# Crystals of four elements and their net spin moment per atom and degree of spin polarisation near the Fermi level

Below are net spin moment per atom and degree of spin polarisation near the Fermi level of 12 crystals of four elements, calculated with SCAN using VASP 6.6.1. The structures used here had earlier been relaxed with PBEsol. Mean atomic masses come straight from the formulas, not from the calculations.

| crystal | structure | net moment per atom (μB) | degree of spin polarisation (%) | mean atomic mass (u) |
|---|---|---|---|---|
| Fe2CoNi2Pt3 | Pmm2 | 1.40 | 25.05 | 109.16 |
| Mn2ZnNi4Ge | C2/m | 1.11 | 2.85 | 60.33 |
| HfCr2CN2 | I4/mmm | 0.96 | 24.32 | 53.75 |
| TiCrCN | R3m | 0.61 | 46.98 | 31.47 |
| MnAu2SnS4 | I-42m | 0.61 | 23.67 | 86.98 |
| Co2NiCu2Ru3 | C222 | 0.60 | 13.45 | 75.86 |
| Al2CuPtRu2 | P-4m2 | 0.34 | 26.19 | 85.79 |
| KMnCu3S4 | P-43m | 0.33 | 100.00 | 45.88 |
| Ti2MnCoO6 | R3 | 0.20 | 100.00 | 30.56 |
| Sr2IrS2O2 | I4/mmm | 0.14 | 63.83 | 66.23 |
| Sr2CuWO6 | Fm-3m | 0.10 | 100.00 | 51.86 |
| La2AlRuO6 | Fm-3m | 0.10 | 98.33 | 50.19 |

The mean degree of spin polarisation near the Fermi level is 90.54 % among the 4 crystals that contain oxygen and 32.81 % among the others. On the whole, net spin moment per atom runs against degree of spin polarisation near the Fermi level: where the degree of spin polarisation near the Fermi level is higher, the net spin moment per atom tends to be smaller. Fe2CoNi2Pt3 and Co2NiCu2Ru3 go against this: Fe2CoNi2Pt3 has the higher degree of spin polarisation near the Fermi level of the two (25.05 % against 13.45 %), yet its net spin moment per atom is larger, 1.40 μB against 0.60 μB. The tendency also fails for KMnCu3S4 and Sr2IrS2O2. Although KMnCu3S4 has the higher degree of spin polarisation near the Fermi level of the two (100.00 % versus 63.83 %), its net spin moment per atom is larger: 0.33 μB against 0.14 μB.